Below are 8 crystals of space group R3m that contain selenium with their mean nearest-neighbour distance and band gap. The values come from calculations with SCAN, run in VASP.

| crystal | mean nearest-neighbour distance (Å) | band gap (eV) |
|---|---|---|
| Hg5Se4S | 2.63 | 0.000 |
| SnPbSeS | 2.86 | 0.454 |
| Ge2TeSe | 2.75 | 0.595 |
| Pb5Se4S | 2.82 | 0.827 |
| Zn2TeSe | 2.50 | 0.964 |
| Cd2SeS | 2.56 | 1.043 |
| Be2Cd2Te3Se | 2.46 | 1.218 |
| MgZnSeS | 2.39 | 2.503 |

Most pairs of crystals follow one pattern. The one with the larger band gap has the smaller mean nearest-neighbour distance. An exception is Pb5Se4S. It has a larger band gap than Hg5Se4S (0.827 eV and 0.000 eV), yet a larger mean nearest-neighbour distance (2.82 Å and 2.63 Å). The band gap is largest for MgZnSeS (2.503 eV) and smallest for Hg5Se4S (0.000 eV).